The substitution energy, distance to the site's neighbours, maximum gap near the Fermi level and change in volume per atom below are computed values. We got them with PBE in the unnamed code, for 6 point defects in crystals that contain vanadium.

```
crystal  crystal structure                      defect  substitution energy (eV)  mean distance to neighbours (Å)  max. gap near the Fermi level (eV)  change in volume (%)
VCu3S4               P-43m  Sn-doped, cell of 32 atoms                      4.50                             2.42                                1.08                   3.2
VCoSi         half-Heusler  Fe-doped, cell of 48 atoms                      0.82                             2.34                                0.46                   0.1
V3Bi3N8                 Pm  Sn-doped, cell of 28 atoms                      3.98                             2.08                                0.68                   1.1
Na3VO4               I-42m  Ti-doped, cell of 32 atoms                      1.56                             1.83                                3.69                   1.3
V2Cd2O7               C2/m   N-doped, cell of 33 atoms                      4.80                             1.80                                1.57                   0.3
V2ZnO6                  C2  Mo-doped, cell of 36 atoms                      1.81                             1.76                                2.37                   1.6
```

Now compare the distance to the site's neighbours with the maximum gap near the Fermi level. A larger distance to the site's neighbours mostly comes with a smaller maximum gap near the Fermi level. But look at Sn-doped VCu3S4 and Fe-doped VCoSi. Sn-doped VCu3S4 has the larger distance to the site's neighbours, 2.42 Å against 2.34 Å. Yet its maximum gap near the Fermi level is larger: 1.08 eV against 0.46 eV. All defects here carry no charge. The energies assume atoms are exchanged with the pure elements.